# Elemental crystals: volume per atom, maximum zone-centre phonon frequency without LO shift and density

The values in this table are volume per atom, maximum zone-centre phonon frequency without LO shift and density for 13 elemental crystals, calculated in CP2K at the optB88-vdW level.

| crystal | volume per atom (Å³) | max. phonon at Γ, no LO shift (cm⁻¹) | density (g/cm³) |
|---|---|---|---|
| C (Fmmm) | 8.82 | 1553.98 | 2.26 |
| Si (diamond) | 20.38 | 508.03 | 2.29 |
| Al (hcp) | 16.89 | 257.24 | 2.65 |
| C (diamond) | 5.74 | 1286.01 | 3.48 |
| Ti (hcp) | 17.13 | 192.70 | 4.64 |
| Ge (diamond) | 24.31 | 263.95 | 4.96 |
| Ge (P6_3/mmc) | 24.23 | 263.14 | 4.98 |
| Zr (hcp) | 23.42 | 158.94 | 6.47 |
| Ru (hcp) | 13.84 | 254.22 | 12.13 |
| Ta (hcp) | 18.67 | 184.07 | 16.10 |
| Au (hcp) | 17.98 | 136.10 | 18.19 |
| Re (hcp) | 14.92 | 111.36 | 20.72 |
| Os (hcp) | 14.25 | 217.22 | 22.16 |

The maximum zone-centre phonon frequency without LO shift is highest for C (Fmmm), with 1553.98 cm⁻¹, and lowest for Re, with 111.36 cm⁻¹. On the whole, the maximum zone-centre phonon frequency without LO shift goes down as the density goes up: where the density is higher, the maximum zone-centre phonon frequency without LO shift is usually lower. An example that does not fit is Os against Zr: 22.16 g/cm³ against 6.47 g/cm³ in density, but 217.22 cm⁻¹ against 158.94 cm⁻¹ in maximum zone-centre phonon frequency without LO shift, so the maximum zone-centre phonon frequency without LO shift of Os is higher. A similar case is Ge (diamond) against Al. The density of Ge (diamond) is higher (4.96 g/cm³ versus 2.65 g/cm³), but its maximum zone-centre phonon frequency without LO shift of 263.95 cm⁻¹ is higher than the 257.24 cm⁻¹ of Al.